### Crystals of space group Pmma that contain tellurium compared by volume per atom, density and band gap

Below are 6 crystals of space group Pmma that contain tellurium with their volume per atom, density and band gap, as calculated using Quantum ESPRESSO with PBEsol. Unlike the other columns, the mean atomic mass is taken from the formula rather than calculated. Measured band gaps are usually larger than those from PBEsol.

| crystal | volume per atom (Å³) | density (g/cm³) | band gap (eV) | mean atomic mass (u) |
|---|---|---|---|---|
| RbAuTe | 35.37 | 6.417 | 0.74 | 136.7 |
| CsAuTe | 38.27 | 6.616 | 0.99 | 152.5 |
| AgHgTeI | 33.91 | 6.893 | 1.19 | 140.7 |
| SnPbTe2 | 32.63 | 7.394 | 0.00 | 145.3 |
| Pb2TeSe | 31.34 | 8.225 | 0.00 | 155.2 |
| AuHgTeI | 32.28 | 8.385 | 0.19 | 163.0 |

Crystals with a larger band gap mostly have a larger volume per atom as well, though not in every case. Against the tendency, AgHgTeI shows a larger band gap than RbAuTe (1.19 eV vs. 0.74 eV), while its volume per atom is smaller (33.91 Å³ vs. 35.37 Å³).